The gap between filled and empty levels and maximum atomic spin moment of 6 point defects in crystals that contain zirconium were calculated with LDA by means of CP2K 2026.2. The values are reported in the table below. Prior to these calculations, the structures had been relaxed with r2SCAN.

```
crystal     crystal structure                                      defect  gap between filled and empty levels (eV)  max. spin moment of an atom (μB)
Cs2ZrI3Br3                R3m                Zr vacancy, cell of 35 atoms                                      0.20                              0.96
ZrO2                 P4_2/nmc                   P-doped, cell of 24 atoms                                      0.16                              0.53
MgZrTiO5                 Amm2                                       10% N                                      0.11                              0.80
ZrGeO4                 P4/nbm                  Bi-doped, cell of 24 atoms                                      0.00                              0.27
ZrTiSe4                  Pmmn  Se vacancy (site 1 of 4), cell of 23 atoms                                      0.00                              0.00
Zr3Sn3N8                 R-3m  Zr vacancy (6-fold site), cell of 27 atoms                                      0.00                              0.56
```

A tendency is seen for the gap between filled and empty levels to increase with the maximum atomic spin moment: crystals with a larger maximum atomic spin moment mostly show a larger gap between filled and empty levels. The tendency does not hold for MgZrTiO5 with 10% N and P-doped ZrO2. Here MgZrTiO5 with 10% N has the larger maximum atomic spin moment (0.80 μB, against 0.53 μB for P-doped ZrO2), but its gap between filled and empty levels, 0.11 eV, is smaller than the 0.16 eV found for P-doped ZrO2.